Each of the 10 crystals that contain arsenic in this table comes with its transverse speed of sound, bulk modulus and minimum optical phonon frequency, as calculated with MACE-MPA-0 in MACE.

```
crystal     structure  transverse speed of sound (km/s)  bulk modulus (GPa)  min. optical phonon at Γ (cm⁻¹)
La3Au3As4       I-43d                             1.653                71.9                               31
GaInAs2           R3m                             2.104                53.2                               49
In3AsPN            Cm                             2.122                69.9                               43
GaIn2As2P          Cm                             2.283                60.3                               48
ScGaInAs3        I4mm                             2.360                55.7                               37
TaPbAsO6         P312                             2.409                91.2                               66
Al3InSbAs3         Cm                             2.546                62.6                               70
TaNb3As4           Cm                             3.418               185.4                              105
Al3Ga2AsP4        R3m                             3.570                87.9                               56
Al4AsP3         P-43m                             4.004                94.8                              126
```

The minimum optical phonon frequency generally follows the transverse speed of sound. Crystals with a higher transverse speed of sound mostly show a higher minimum optical phonon frequency, even if not all of them do. The trend does not hold for ScGaInAs3 and GaInAs2. With 2.360 km/s against 2.104 km/s, ScGaInAs3 is the one whose transverse speed of sound is higher, but its minimum optical phonon frequency is lower (37 cm⁻¹ against 49 cm⁻¹). The same thing happens with Al3Ga2AsP4 and Al3InSbAs3. With 3.570 km/s, Al3Ga2AsP4 has the higher transverse speed of sound of the two (Al3InSbAs3 has 2.546 km/s), and still its minimum optical phonon frequency is lower, at 56 cm⁻¹ against 70 cm⁻¹ for Al3InSbAs3. No crystal in the table exceeds the minimum optical phonon frequency of Al4AsP3, at 126 cm⁻¹, and none falls below that of La3Au3As4, at 31 cm⁻¹. Split the table in two. The 3 crystals that contain aluminium average 84 cm⁻¹ in minimum optical phonon frequency, the others 54 cm⁻¹.